This table collects calculated density and lattice parameter a for 15 crystals of the CsCl type. The calculations used PBE+D3(BJ) and were carried out in VASP. Unlike the other columns, the mean atomic mass follows from the formula alone.

\begin{tabular}{lrrr}
\hline
crystal & density (g/cm³) & mean atomic mass (u) & a (Å) \\
\hline
SrMg & 2.663 & 56.0 & 4.12 \\
RbBr & 3.959 & 82.7 & 4.11 \\
BaZn & 5.180 & 101.4 & 4.02 \\
SrCd & 5.194 & 100.0 & 4.00 \\
BiI & 8.864 & 167.9 & 3.98 \\
KBr & 3.205 & 59.5 & 3.95 \\
SrHg & 7.799 & 144.1 & 3.94 \\
AgI & 7.268 & 117.4 & 3.77 \\
LaZn & 6.687 & 102.1 & 3.70 \\
LiLu & 6.656 & 91.0 & 3.57 \\
LuAg & 10.783 & 141.4 & 3.52 \\
LuAu & 14.508 & 186.0 & 3.49 \\
LiIn & 5.523 & 60.9 & 3.32 \\
LiAu & 11.983 & 102.0 & 3.05 \\
ZnCu & 8.630 & 64.5 & 2.92 \\
\hline
\end{tabular}

- In general, a higher density goes with a smaller lattice parameter a in this table.
- One exception is BiI compared with LiIn. Its density of 8.864 g/cm³ exceeds the 5.523 g/cm³ of LiIn, while its lattice parameter a of 3.98 Å is larger than the 3.32 Å of LiIn.
- The comparison of SrHg with LiLu gives another exception. Although SrHg has a higher density (7.799 g/cm³ versus 6.656 g/cm³), its lattice parameter a is larger: 3.94 Å against 3.57 Å for LiLu.